Computed band gap and mean nearest-neighbour distance across sheets that contain silicon

This table summarizes band gap and mean nearest-neighbour distance of 15 sheets that contain silicon, as computed at the PBE level with GPAW.

\begin{tabular}{lrr}
\hline
crystal & band gap (eV) & mean nearest-neighbour distance (Å) \\
\hline
Mg2SiSe6S & 1.4 & 2.4104 \\
SiAs & 1.7 & 2.3778 \\
CdSiCl6 & 3.7 & 2.2984 \\
SiGeAsP & 1.6 & 2.3511 \\
SiGeSn2Se4S4 & 0.5 & 2.4701 \\
CdSiTe2Se & 0.0 & 2.7807 \\
Cr2Si2TeS5 & 1.0 & 2.2568 \\
SiGe5As3P3 & 1.5 & 2.3806 \\
SiGeSn2S8 & 0.8 & 2.4158 \\
Si3AsP2 & 1.7 & 2.3067 \\
SiGeSn2Se2S6 & 0.6 & 2.4437 \\
Ti2Si2TeSe3S4 & 0.0 & 2.4154 \\
Si6As5P & 1.7 & 2.3576 \\
SiGe5P6 & 1.6 & 2.3465 \\
SiSnTeSeS2 & 0.0 & 2.4834 \\
\hline
\end{tabular}

Across the set, mean nearest-neighbour distance spans 2.2568 Å (Cr2Si2TeS5) to 2.7807 Å (CdSiTe2Se). The data show a tendency for mean nearest-neighbour distance to be smaller where band gap is larger. Compared with Cr2Si2TeS5, SiAs has a larger band gap (1.7 eV versus 1.0 eV) and yet a larger mean nearest-neighbour distance (2.3778 Å versus 2.2568 Å).